Listed below are 14 crystals of space group C2/m together with their density and mean nearest-neighbour distance, as calculated in UPET at the PET-OMat-S+D3(BJ) level. The mean atomic mass in the table is not a calculated result. It follows directly from the chemical formula.

| crystal | mean atomic mass (u) | density (g/cm³) | mean nearest-neighbour distance (Å) |
|---|---|---|---|
| Bi2Te3 | 160.2 | 7.86 | 3.102 |
| ZrSnO4 | 45.7 | 5.16 | 2.006 |
| Ca3MnO4 | 29.9 | 3.80 | 2.327 |
| Ga4GeO8 | 36.9 | 5.50 | 1.868 |
| Sb2Te3 | 125.3 | 6.70 | 2.888 |
| ZrHf2Se6 | 102.4 | 7.00 | 2.669 |
| GeP | 51.8 | 4.42 | 2.360 |
| Sr2TaInO6 | 56.7 | 6.92 | 2.112 |
| CuBiCl4 | 69.1 | 4.55 | 2.620 |
| Sc2Si2O7 | 23.5 | 3.35 | 1.717 |
| WMoTe4 | 131.7 | 8.99 | 2.718 |
| ZrHf3S8 | 73.6 | 5.66 | 2.539 |
| SiSn3O8 | 42.7 | 6.36 | 1.910 |
| As2Te3 | 106.5 | 6.42 | 2.738 |

For the density, the extremes are WMoTe4 (8.99 g/cm³) and Sc2Si2O7 (3.35 g/cm³), the former being the highest and the latter the lowest. There is a tendency, rather than a strict rule, for a higher density to accompany a higher mean atomic mass. Compare SiSn3O8 with CuBiCl4. The density is 6.36 g/cm³ for SiSn3O8 and 4.55 g/cm³ for CuBiCl4, so SiSn3O8 has the higher density, but its mean atomic mass is lower: 42.7 u against 69.1 u. The larger volume per atom of CuBiCl4 accounts for its lower density compared with SiSn3O8, despite its heavier atoms. Density equals mean atomic mass over volume per atom, and the volumes are 25.198 Å³ and 11.143 Å³ respectively. Down the group, the density climbs steadily: As2Te3 6.42 g/cm³, Sb2Te3 6.70 g/cm³, Bi2Te3 7.86 g/cm³. Although SiSn3O8 and As2Te3 are almost matched in density (6.36 g/cm³ versus 6.42 g/cm³), they are well apart in mean atomic mass (42.7 u versus 106.5 u). The mean density is 7.49 g/cm³ among the 4 crystals that contain tellurium and 5.27 g/cm³ among those that do not.